Point defects in crystals that contain rhenium: outward shift of the neighbours and maximum shift of a host atom

The following table holds calculated outward shift of the neighbours and maximum shift of a host atom for 14 point defects in crystals that contain rhenium. We run all calculations with PET-OMAD-S in UPET 0.3.1.

\begin{tabular}{lrrrr}
\hline
crystal & crystal structure & defect & mean outward shift of neighbours (Å) & max. shift of a host atom (Å) \\
\hline
ReO3 & ReO3 type & Re vacancy, cell of 31 atoms & 0.106 & 0.106 \\
Re2MoO9 & Cmmm & O vacancy (site 3 of 4), cell of 23 atoms & 0.092 & 0.092 \\
Re3As2S3 & P-62m & As-on-Re antisite, cell of 24 atoms & 0.084 & 0.180 \\
ReWO6 & P4/mmm & W vacancy, cell of 31 atoms & 0.064 & 0.080 \\
Re2C & P6\_3/mmc & Re vacancy, cell of 23 atoms & 0.029 & 0.105 \\
NbReMoS6 & – & S vacancy (next to 2 Nb and 1 Re), sheet, cell of 26 atoms & 0.017 & 0.138 \\
AlGaNi4Re2 & C2/m & Re-on-Ga antisite, cell of 32 atoms & 0.005 & 0.051 \\
Ru3Re & P6\_3/mmc & Re-on-Ru antisite, cell of 24 atoms & 0.004 & 0.015 \\
Re & hcp & Re vacancy, cell of 47 atoms & -0.010 & 0.029 \\
ReMo3 & P4/mmm & Mo vacancy (next to 8 Mo), cell of 31 atoms & -0.035 & 0.036 \\
ReW3 & Pm-3n & Re vacancy, cell of 31 atoms & -0.036 & 0.038 \\
Re7B3 & P6\_3mc & B vacancy, cell of 39 atoms & -0.055 & 0.076 \\
NbReSi & P-62m & Si vacancy (6-fold site), cell of 26 atoms & -0.102 & 0.121 \\
ReMoTe2S2 & Imm2 & S-on-Mo antisite, cell of 24 atoms & -0.119 & 0.224 \\
\hline
\end{tabular}

Sorting by outward shift of the neighbours does not bring the maximum shift of a host atom values into any clear order. The 3 crystals that contain sulfur have a mean maximum shift of a host atom of 0.181 Å, the others one of 0.068 Å.